This table holds calculated work function and density of states at the Fermi level for 6 films that contain silicon. I ran the calculations in CP2K 2026.2 at the PBE level.

```
crystal         crystal structure    film  work function (eV)  DOS at the Fermi level (states/eV per atom)
TiSi2(010)                   Immm   8.5 Å                4.44                                        0.348
NiSi2(111)               fluorite   9.3 Å                4.45                                        0.356
Si9Pb(11-20)                  R3m   7.9 Å                4.61                                        0.251
SiGe2Pb(11-20)               P3m1   6.3 Å                4.63                                        0.647
CoSi2(111)               fluorite  12.4 Å                5.03                                        0.576
NiPtSi2(010)               Pmn2_1   5.4 Å                5.07                                        0.710
```

Crystals with a larger work function mostly have a higher density of states at the Fermi level as well. One deviation concerns Si9Pb(11-20) and TiSi2(010): with 4.61 eV against 4.44 eV, Si9Pb(11-20) has the larger work function, yet its density of states at the Fermi level, 0.251 states/eV per atom, is lower than the 0.348 states/eV per atom of TiSi2(010). The density of states at the Fermi level ranges from 0.251 states/eV per atom for Si9Pb(11-20) to 0.710 states/eV per atom for NiPtSi2(010). In work function, Si9Pb(11-20) and SiGe2Pb(11-20) are almost equal, at 4.61 eV and 4.63 eV. In density of states at the Fermi level they are not, at 0.251 states/eV per atom and 0.647 states/eV per atom.